# Point defects in crystals that contain tin: calculated change in volume per atom and distance to the site's neighbours

We calculated change in volume per atom and distance to the site's neighbours for 10 point defects in crystals that contain tin. The method was SevenNet-0, and the program was SevenNet.

```
crystal     crystal structure                      defect  change in volume (%)  mean distance to neighbours (Å)
Si2Sn                      Cm                       25% C                 −15.0                            2.116
MgSnO3                    R32                      25% Ga                  −2.0                            2.061
Si7Ge2SnC6                 Pm                    7.14% Fe                  −1.8                            1.834
Si4GeSn                  P3m1                     12.5% P                  −0.2                            2.517
SrSnF4                   R-3m   O-doped, cell of 24 atoms                   0.1                            2.371
CuAu2Sn3                P-3m1                    16.7% Sb                   0.5                            2.828
AuPdSn2                 P-3m1  Ga-doped, cell of 36 atoms                   1.0                            2.879
Si2GeSn                   R3m  Bi-doped, cell of 28 atoms                   1.1                            2.739
Sn4PbSe5               I4/mmm                      10% Cl                   1.7                            3.147
CuAuSn2                  P3m1                    16.7% Bi                   2.5                            2.901
```

For the distance to the site's neighbours, Si7Ge2SnC6 with 7.14% Fe marks the low end of the table and Sn4PbSe5 with 10% Cl the high end. Where the distance to the site's neighbours is larger, the change in volume per atom is usually larger too. The tendency does not hold for Si2Sn with 25% C and Si7Ge2SnC6 with 7.14% Fe. Si2Sn with 25% C has a larger distance to the site's neighbours (2.116 Å vs. 1.834 Å). Its change in volume per atom is nonetheless smaller (−15.0 % vs. −1.8 %). The 3 crystals that contain gold have a mean distance to the site's neighbours of 2.869 Å. The others average 2.398 Å.